**Quasiparticle mass enhancement and Sommerfeld coefficient: results for crystals that contain lithium**

Below are 10 crystals that contain lithium with their quasiparticle mass enhancement and Sommerfeld coefficient. We computed them with PBEsol+DMFT, using w2dynamics. The structures were relaxed beforehand with r2SCAN. The calculations assume a paramagnet at 600 K. The column with mean atomic mass needs no calculation. The formula fixes it. Calculations like these cannot tell whether each crystal can be made. Some of them exist only on paper.

```
crystal             mass enhancement  mean atomic mass (u)  Sommerfeld coefficient γ (mJ/(K²·mol of atoms))
LiPd2Sn (Heusler)              1.014                    85                                            0.820
LiCoIrSi (F-43m)               1.273                    72                                            0.867
LiNi2Ge (Heusler)              1.340                    49                                            1.715
Ba2LiRuO6 (Fm-3m)              1.225                    48                                            2.010
Li2GaRh (F-43m)                1.055                    47                                            0.784
Li4AlGaRh2 (P-4m2)             1.048                    41                                            0.785
LiCo2Si (Heusler)              1.381                    38                                            1.196
Sr2LiRuO6 (I4/m)               1.252                    38                                            1.958
Li2AlRh (F-43m)                1.041                    36                                            0.767
Ca2LiRuO6 (I4/m)               1.347                    28                                            2.147
```

The largest quasiparticle mass enhancement is found for LiCo2Si (1.381), the smallest quasiparticle mass enhancement for LiPd2Sn (1.014). A larger quasiparticle mass enhancement tends to go with a larger Sommerfeld coefficient.

LiCo2Si is an exception. Its quasiparticle mass enhancement is larger than that of Ba2LiRuO6 (1.381 against 1.225), but its Sommerfeld coefficient is smaller (1.196 mJ/(K²·mol of atoms) against 2.010 mJ/(K²·mol of atoms)). Crystals that contain rhodium (3 of them) average 1.048 in quasiparticle mass enhancement, the rest 1.262.